What follows is a table of mean nearest-neighbour distance and density of states near the Fermi level for 18 films with (010) faces, computed with PBEsol in GPAW.

```json
[
  {"crystal": "ZrSi(010)", "crystal structure": "Cmcm", "film": "14.8 Å", "mean nearest-neighbour distance (Å)": 2.63, "DOS within 0.2 eV of the Fermi level (states/eV per atom)": 0.707},
  {"crystal": "Zn2Al2Sn(010)", "crystal structure": "–", "film": "14 Å, Sn at the surface", "mean nearest-neighbour distance (Å)": 2.75, "DOS within 0.2 eV of the Fermi level (states/eV per atom)": 0.332},
  {"crystal": "AgAu(010)", "crystal structure": "Pmmn", "film": "6.1 Å", "mean nearest-neighbour distance (Å)": 2.84, "DOS within 0.2 eV of the Fermi level (states/eV per atom)": 0.355},
  {"crystal": "NiPdSi2(010)", "crystal structure": "–", "film": "11 Å, Si at the surface", "mean nearest-neighbour distance (Å)": 2.33, "DOS within 0.2 eV of the Fermi level (states/eV per atom)": 0.338},
  {"crystal": "TiNiGe2(010)", "crystal structure": "Pmn2_1", "film": "11.5 Å", "mean nearest-neighbour distance (Å)": 2.46, "DOS within 0.2 eV of the Fermi level (states/eV per atom)": 0.542},
  {"crystal": "TaNb2C3(010)", "crystal structure": "Immm", "film": "8.9 Å", "mean nearest-neighbour distance (Å)": 2.13, "DOS within 0.2 eV of the Fermi level (states/eV per atom)": 0.384},
  {"crystal": "Ge2Sn3Pb(010)", "crystal structure": "Imm2", "film": "13.4 Å", "mean nearest-neighbour distance (Å)": 2.71, "DOS within 0.2 eV of the Fermi level (states/eV per atom)": 0.256},
  {"crystal": "WSiGe(010)", "crystal structure": "Cm", "film": "9.2 Å", "mean nearest-neighbour distance (Å)": 2.55, "DOS within 0.2 eV of the Fermi level (states/eV per atom)": 0.572},
  {"crystal": "Hf4ZnSn(010)", "crystal structure": "C2/m", "film": "7.3 Å", "mean nearest-neighbour distance (Å)": 2.87, "DOS within 0.2 eV of the Fermi level (states/eV per atom)": 0.906},
  {"crystal": "Si3Ge3PbC(010)", "crystal structure": "Cm", "film": "7.7 Å", "mean nearest-neighbour distance (Å)": 2.16, "DOS within 0.2 eV of the Fermi level (states/eV per atom)": 0.276},
  {"crystal": "NbVC(010)", "crystal structure": "P2_1/m", "film": "4.5 Å", "mean nearest-neighbour distance (Å)": 2.02, "DOS within 0.2 eV of the Fermi level (states/eV per atom)": 0.866},
  {"crystal": "Al2CoPt(010)", "crystal structure": "Pmc2_1", "film": "15.5 Å", "mean nearest-neighbour distance (Å)": 2.42, "DOS within 0.2 eV of the Fermi level (states/eV per atom)": 0.718},
  {"crystal": "ZrHf2C3(010)", "crystal structure": "Immm", "film": "6.9 Å", "mean nearest-neighbour distance (Å)": 2.27, "DOS within 0.2 eV of the Fermi level (states/eV per atom)": 0.176},
  {"crystal": "Ta2Se2O3(010)", "crystal structure": "–", "film": "13 Å, Se at the surface", "mean nearest-neighbour distance (Å)": 2.11, "DOS within 0.2 eV of the Fermi level (states/eV per atom)": 0.380},
  {"crystal": "WMoSi4(010)", "crystal structure": "P2_1/m", "film": "4.5 Å", "mean nearest-neighbour distance (Å)": 2.53, "DOS within 0.2 eV of the Fermi level (states/eV per atom)": 0.653},
  {"crystal": "MnMo(010)", "crystal structure": "Cmmm", "film": "4.2 Å", "mean nearest-neighbour distance (Å)": 2.46, "DOS within 0.2 eV of the Fermi level (states/eV per atom)": 1.422},
  {"crystal": "Zr3MoC4(010)", "crystal structure": "C2/m", "film": "8.1 Å", "mean nearest-neighbour distance (Å)": 2.14, "DOS within 0.2 eV of the Fermi level (states/eV per atom)": 0.338},
  {"crystal": "Al5CoNi(010)", "crystal structure": "Cm", "film": "7.0 Å", "mean nearest-neighbour distance (Å)": 2.42, "DOS within 0.2 eV of the Fermi level (states/eV per atom)": 0.586}
]
```

For NbVC(010) the mean nearest-neighbour distance is 2.02 Å, the smallest in the set, whereas Hf4ZnSn(010) reaches 2.87 Å, the largest. Density of states near the Fermi level and mean nearest-neighbour distance show no clear relation here.